### Calculated shear modulus, formation energy and density of crystals that contain indium

The table lists 10 crystals that contain indium with their shear modulus, formation energy and density. All values were calculated with SevenNet-l3i5 in SevenNet.

```
crystal,structure,shear modulus (GPa),formation energy (eV/atom),density (g/cm³)
ScInN2,Pmm2,92.2,-0.808,6.3
ZnIn2GeO6,R-3,58.4,-1.477,6.6
Zr3Ti3In2C2,P4mm,55.8,-0.566,6.4
ScIn5N6,R3,46.3,-0.222,6.1
In6AsN5,P31m,36.6,0.100,6.5
MgTiInC,P-6m2,28.4,-0.240,5.0
GaInAsN,I2_12_12_1,25.8,-0.050,6.0
Ga4In2Sb5P,Pm,18.4,-0.156,5.3
InAg2BS4,I-4,16.2,-0.333,4.7
InSb,zinc blende,11.9,-0.114,5.4
```

Crystals with a higher shear modulus mostly have a higher density as well. There are exceptions. Compare ScInN2 and In6AsN5: shear modulus 92.2 GPa and 36.6 GPa, density 6.3 g/cm³ and 6.5 g/cm³. Here the crystal with the higher shear modulus has the lower density, against the trend. ScInN2 has the highest shear modulus in the table, 92.2 GPa. InSb has the lowest, 11.9 GPa.